**Table of formation energy and lattice parameter c for crystals of space group R3c**

I ran MACE-MPA-0+D3(BJ) calculations in MACE for 13 crystals of space group R3c. The table gives their formation energy and lattice parameter c.

| crystal | formation energy (eV/atom) | c (Å) |
|---|---|---|
| ScAlO3 | -3.485 | 13.1698 |
| LuGaO3 | -2.969 | 13.8521 |
| NaTaO3 | -2.861 | 13.6647 |
| AlGaO3 | -2.668 | 13.2074 |
| ScBiO3 | -2.612 | 14.5177 |
| TiZnO3 | -2.547 | 13.7876 |
| AlInO3 | -2.484 | 13.4006 |
| TaAgO3 | -2.167 | 13.8344 |
| NaSbO3 | -1.820 | 13.3865 |
| NaTaS3 | -1.027 | 16.6769 |
| NaNbS3 | -0.955 | 16.8557 |
| NaTaSe3 | -0.727 | 17.2142 |
| NaNbSe3 | -0.717 | 17.4917 |

NaNbSe3 has the highest formation energy in the table, at -0.717 eV/atom. ScAlO3 has the lowest, at -3.485 eV/atom. Crystals with a larger lattice parameter c mostly have a higher formation energy as well. It is a tendency, not a strict rule. LuGaO3 is one case that doesn't fit. Its lattice parameter c of 13.8521 Å is larger than the 13.3865 Å of NaSbO3. Its formation energy of -2.969 eV/atom is lower than the -1.820 eV/atom of NaSbO3.